This data set lists the change in volume per atom and distance to the site's neighbours of 18 point defects in crystals that contain selenium, all calculated with SevenNet-0+D3(BJ) in SevenNet 0.13.0.

| crystal | crystal structure | defect | change in volume (%) | mean distance to neighbours (Å) |
|---|---|---|---|---|
| Ga4In4Se7S | Pm | 12.5% Pb | 1.981 | 2.7613 |
| ZrHf2Se6 | P-3m1 | 4.17% P | -0.410 | 2.5803 |
| HfSeS | P3m1 | Ga-doped, cell of 24 atoms | -0.608 | 2.5568 |
| GaIn3Se3S | P3m1 | Te-doped, cell of 32 atoms | 2.087 | 2.8057 |
| SbSeI | Pnma | 25% Te | -2.169 | 3.0034 |
| Ga2HgSe4 | I-4 | Al-doped, cell of 35 atoms | 0.024 | 2.4153 |
| InSe | P6_3/mmc | I-doped, cell of 32 atoms | 1.168 | 2.9611 |
| Ga2TeSe | R3m | 14.3% Cl, −1% biaxial strain in the (0001) plane | -0.017 | 2.6039 |
| In2TeSe | P-6m2 | 25% As | -1.036 | 2.6353 |
| GaInTeSe | R3m | N-doped, +1% biaxial strain in the (0001) plane, cell of 28 atoms | -2.761 | 1.9697 |
| Bi6TeSe5 | P3m1 | S-doped, cell of 36 atoms | -0.357 | 2.7609 |
| Se | P3_221 | 5.56% Bi | -0.972 | 2.8177 |
| ZnSe2 | Pa-3 | Cl-doped, cell of 24 atoms | 0.125 | 2.6429 |
| AlGaSeS | P3m1 | Ge-doped, cell of 32 atoms | -0.217 | 2.3775 |
| TiSn2Se2S4 | Cm | 25% Cl | 1.267 | 2.6380 |
| W3Se2S4 | Cm | 5% Cl | 0.449 | 2.5144 |
| Mo4Se3S5 | P3m1 | As-doped, cell of 36 atoms | 0.098 | 2.5542 |
| Hf2SnSe6 | P-3m1 | As-doped, cell of 36 atoms | -0.938 | 2.6883 |

No clear trend connects the change in volume per atom with the distance to the site's neighbours here.